### Calculated mean nearest-neighbour distance and density of crystals of three elements

You'll find 14 crystals of three elements listed below together with their mean nearest-neighbour distance and density, each calculated with LDA using SIESTA.

```
crystal    structure  mean nearest-neighbour distance (Å)  density (g/cm³)
Si2N2O        Cmc2_1                               1.6639            2.881
HfPbH6          C2/m                               2.0277            9.723
RbYF4           R-3m                               2.2793            4.384
Sr3PbO4         I4mm                               2.3673            6.926
Ga2SeS           R3m                               2.3878            4.752
ZnHg4S5        I-4m2                               2.4673            7.246
Cu3Ag2Se4      P-43m                               2.4800            6.345
WTeS           P-3m1                               2.5142            9.341
ZrHfS4         P-3m1                               2.5237            5.307
Mn3Pt2Re3      P-6m2                               2.5335           17.777
V6BiSb3          R3m                               2.6340            8.490
CdPbSe2       P6_3mc                               2.6797            6.871
TiGaSb          Fdd2                               2.7166            7.474
Na3InSe2        Pmmm                               2.7416            3.173
```

The mean nearest-neighbour distance ranges from 1.6639 Å for Si2N2O up to 2.7416 Å for Na3InSe2. There is no obvious link between the density and the mean nearest-neighbour distance here.